The values in the table are computed ones: the mean nearest-neighbour distance, formation energy and band gap of 15 crystals of space group P1 that contain phosphorus, from PBE runs in CP2K.

```
crystal,mean nearest-neighbour distance (Å),formation energy (eV/atom),band gap (eV)
TaNbP2,2.54,-1.0264,0.0
TaNb3P4,2.54,-1.0375,0.0
PtPb3P2,2.55,-0.0010,0.0
In6Sb2As2PN,2.49,-0.0702,0.0
In12BiSb2As3P6,2.64,-0.1791,0.0
PtSn3P2,2.54,-0.1954,0.0
Ga4In2As3P3,2.46,-0.3321,0.3
PtSi3P2,2.30,-0.4252,0.5
AlGa4InAs3P3,2.44,-0.3822,0.6
Al12BiSb2As3P6,2.44,-0.4270,0.7
Bi6Sb2AsPCl2O8,2.39,-0.8639,0.8
Si3GeP4SeO,2.10,-0.4303,0.9
Al2Ga4As3P3,2.42,-0.4532,1.1
Si2As3PO14,1.68,-1.4804,2.2
Si2AsP3O14,1.59,-1.9035,3.3
```

The mean nearest-neighbour distance spans the range from 1.59 Å for Si2AsP3O14 to 2.64 Å for In12BiSb2As3P6. Most crystals with a larger band gap show a smaller mean nearest-neighbour distance, but this holds as a tendency rather than a rule. The tendency does not hold for Al12BiSb2As3P6 and PtSi3P2. The band gap of Al12BiSb2As3P6 is larger, 0.7 eV compared with 0.5 eV, but its mean nearest-neighbour distance, 2.44 Å, is larger than that of PtSi3P2, 2.30 Å. As a rule, PBE underestimates band gaps compared with measurement.